### Results for crystals that contain fluorine: band gap and volume per atom

The table lists band gap and volume per atom for 8 crystals that contain fluorine. I calculated every value with PBE, running VASP 6.6.1. Compared with measurements, volumes from PBE are usually slightly too large, and the densities correspondingly slightly too small.

```json
[
  {"crystal": "Na3F2 (P-3m1)", "band gap (eV)": 0.0, "volume per atom (Å³)": 24.29},
  {"crystal": "Ca2AsF (R-3m)", "band gap (eV)": 0.8, "volume per atom (Å³)": 22.69},
  {"crystal": "YGeF5 (F-43m)", "band gap (eV)": 0.6, "volume per atom (Å³)": 16.29},
  {"crystal": "ZnPbF (Pmmn)", "band gap (eV)": 0.0, "volume per atom (Å³)": 20.92},
  {"crystal": "Lu3F2 (Pm-3m)", "band gap (eV)": 0.0, "volume per atom (Å³)": 23.02},
  {"crystal": "Si2F3 (C2/m)", "band gap (eV)": 0.0, "volume per atom (Å³)": 13.26},
  {"crystal": "KBF3 (P6_3/mmc)", "band gap (eV)": 0.3, "volume per atom (Å³)": 13.30},
  {"crystal": "NaF (R3m)", "band gap (eV)": 5.5, "volume per atom (Å³)": 14.33}
]
```

No clear link shows up between the band gap and the volume per atom in this set.